The following table holds results for 14 crystals of space group Pmm2 that contain silicon, namely their formation energy and lattice parameter a. These were computed with SevenNet-0 in SevenNet.

```
crystal	formation energy (eV/atom)	a (Å)
VWSiN	-0.36	2.8464
WMoSiN	-0.28	2.8802
NiIrSi2	-0.57	2.8897
CoNiSiGe	-0.33	2.9332
HfTiW2Si4	-0.38	3.0584
NiPdSiGe	-0.34	3.3345
ZrSi4Ge4SnC2	0.17	3.3908
ZrHf2SiO8	-3.00	3.4821
Zr2HfSiO8	-2.94	3.5061
Pd7PtSi4	-0.62	3.8258
CoNi2PdSi8	-0.38	3.8687
ZrTiSiGe	-0.62	3.9444
Si4Ge3Sn	0.02	3.9690
Si5Ge6Sn	0.01	3.9951
```

There is no clear connection here between the formation energy and the lattice parameter a. The two ends of the formation energy column are ZrSi4Ge4SnC2, whose value of 0.17 eV/atom is the highest, and ZrHf2SiO8, whose value of -3.00 eV/atom is the lowest.

It should be kept in mind that some of these crystals exist only on paper, and calculations of this kind cannot show whether all of them can be made.